### Computed density of states near the Fermi level, Debye temperature and mean nearest-neighbour distance for crystals of two elements

This table collects the density of states near the Fermi level, Debye temperature and mean nearest-neighbour distance of 7 crystals of two elements. Each value was calculated in the unnamed plane-wave code with PBEsol.

| crystal | DOS within 0.2 eV of the Fermi level (states/eV per atom) | elastic Debye temperature (K) | mean nearest-neighbour distance (Å) |
|---|---|---|---|
| IrRu (P-3m1) | 1.0 | 435.4 | 2.65 |
| NbMo (CsCl type) | 0.6 | 398.3 | 2.77 |
| TaP (rock salt) | 0.7 | 358.6 | 2.51 |
| Hf2Ta3 (C2/m) | 1.3 | 204.8 | 2.85 |
| ThBi (CsCl type) | 1.1 | 171.4 | 3.37 |
| Nb8Sn (I4/mmm) | 1.1 | 270.0 | 2.81 |
| InAu2 (I4/mmm) | 0.3 | 141.4 | 2.82 |

In general, a larger mean nearest-neighbour distance goes with a lower Debye temperature, although the trend is not strict. The comparison of IrRu with TaP departs from the trend: the mean nearest-neighbour distance is 2.65 Å for IrRu and 2.51 Å for TaP, but the Debye temperature is 435.4 K and 358.6 K, so IrRu has the higher value. Although the mean nearest-neighbour distance of Nb8Sn (2.81 Å) is close to that of InAu2 (2.82 Å), their Debye temperature differs clearly: 270.0 K against 141.4 K. The highest Debye temperature in the table belongs to IrRu (435.4 K), the lowest to InAu2 (141.4 K).